Table of outward shift of the neighbours and defect formation energy for point defects in crystals that contain germanium

Calculations with PET-OMat-S in UPET yield the outward shift of the neighbours and defect formation energy of the 19 point defects in crystals that contain germanium in the table.

| crystal | crystal structure | defect | mean outward shift of neighbours (Å) | defect formation energy (eV) |
|---|---|---|---|---|
| Si5GeN8 | Pm | Si vacancy (site 2 of 5), cell of 27 atoms | 0.10 | 11.18 |
| Hf2Ge | I4/mcm | Hf-on-Ge antisite, −2% biaxial strain in the (001) plane, cell of 24 atoms | 0.06 | 4.69 |
| Si5Ge | I-4m2 | Ge vacancy, cell of 29 atoms | -0.42 | 3.44 |
| Si3Ge | Amm2 | Si vacancy (next to 4 Si), +0.75% biaxial strain in the (11-20) plane, cell of 31 atoms | -0.07 | 3.42 |
| Si5Ge2 | Cm | Si vacancy (site 8 of 10), cell of 27 atoms | -0.30 | 3.19 |
| SiGe | Imm2 | Si vacancy, cell of 31 atoms | -0.19 | 2.79 |
| Si2GeN4 | R3m | Ge-on-Si antisite (6-fold site), cell of 28 atoms | 0.06 | 2.75 |
| Si7Ge7Sn2 | C2 | Ge vacancy (site 1 of 4), cell of 31 atoms | -0.36 | 2.66 |
| Cd2SiGeAs4 | I-4 | Ge vacancy, cell of 31 atoms | -0.58 | 2.53 |
| Ge11Sn5 | Pmm2 | Sn vacancy (site 1 of 3), cell of 31 atoms | -0.37 | 2.32 |
| ZnCu2GeS4 | I-42m | S vacancy, cell of 31 atoms | 0.29 | 1.85 |
| GeSiC2 | P-4m2 | C vacancy (next to 4 Ge), cell of 31 atoms | -0.01 | 1.67 |
| Co4Si3Ge | R3 | Co vacancy (next to 6 Co, 1 Ge and 6 Si), cell of 31 atoms | -0.03 | 1.39 |
| Si4GeSnC4 | P3m1 | Ge-on-Si antisite (site 2 of 4), cell of 30 atoms | 0.08 | 0.96 |
| HfTiSi3Ge | Cm | Ge vacancy (next to 4 Hf, 2 Si and 2 Ti), cell of 23 atoms | -0.10 | 0.91 |
| Si8GeC3 | P3m1 | Ge-on-Si antisite (site 5 of 8), cell of 36 atoms | 0.09 | 0.45 |
| Si3Ge4Sn | R3m | Ge vacancy (site 8 of 8), cell of 47 atoms | -0.48 | 0.02 |
| Ge4Sn | C2/m | Sn-on-Ge antisite (site 2 of 4), cell of 30 atoms | 0.13 | -0.04 |
| Si3Ge5 | Cm | Si-on-Ge antisite (site 4 of 10), cell of 32 atoms | -0.04 | -0.05 |

No clear relation between outward shift of the neighbours and defect formation energy emerges from the table. Energies are for neutral defects whose atoms are exchanged with the pure elements.